The table lists the calculated density of states near the Fermi level and work function of 20 films that contain tantalum. All values were obtained with r2SCAN in GPAW. All calculations start from structures relaxed earlier with PBEsol.

| crystal | crystal structure | film | DOS within 0.2 eV of the Fermi level (states/eV per atom) | work function (eV) |
|---|---|---|---|---|
| TiTaNbC3(010) | Imm2 | 6.6 Å | 0.22 | 3.48 |
| TaC(001) | – | 11 Å, Ta at the surface | 0.33 | 3.53 |
| TaNb2(001) | – | 10 Å, Ta at the surface | 0.81 | 3.70 |
| Ta2Se(100) | P4/nmm | 5.0 Å | 0.55 | 3.82 |
| TaMoC2(100) | Imm2 | 7.4 Å | 0.68 | 4.07 |
| Ta2NbC3(10-10) | P-3m1 | 8.2 Å | 0.32 | 4.24 |
| TaGe2(0001) | P6_222 | 4.5 Å | 0.57 | 4.33 |
| Ta3V2C5(001) | – | 11 Å, V at the surface | 0.43 | 4.39 |
| Ta3Ga2(100) | P4/mbm | 13.7 Å | 0.52 | 4.39 |
| TaAlCo2(110) | P4/mmm | 3.9 Å | 0.97 | 4.42 |
| TaN(10-10) | – | 8 Å, Ta at the surface | 0.35 | 4.47 |
| TiTaAl2(110) | Pmmm | 6.9 Å | 0.95 | 4.50 |
| TaNbC2(10-10) | – | 8 Å, C at the surface | 0.33 | 4.61 |
| Ta4GaSe8(001) | F-43m | 15.5 Å | 0.36 | 4.70 |
| TaAlRu2(110) | P4/mmm | 6.5 Å | 0.66 | 4.73 |
| TaP4(101) | P4/mmm | 10.8 Å | 0.42 | 4.75 |
| TaIrSi(010) | Pnma | 3.8 Å | 0.73 | 4.78 |
| Ta2AsP(100) | Imm2 | 10.1 Å | 0.36 | 4.78 |
| TaNbAsP(010) | Imm2 | 6.8 Å | 0.44 | 4.81 |
| TiTaMo2(010) | – | 9 Å, Ta at the surface | 0.93 | 4.88 |

Ordering the crystals by work function gives no recognisable order in the density of states near the Fermi level. For TaN(10-10) and TiTaAl2(110), the work function nearly coincides (4.47 eV, 4.50 eV), while the density of states near the Fermi level separates them (0.35 states/eV per atom, 0.95 states/eV per atom). A mean density of states near the Fermi level of 0.86 states/eV per atom is found for the 3 crystals that contain aluminium, compared with 0.49 states/eV per atom for the rest. TaAlCo2(110) shows the highest density of states near the Fermi level in the table, 0.97 states/eV per atom. The lowest density of states near the Fermi level, 0.22 states/eV per atom, belongs to TiTaNbC3(010).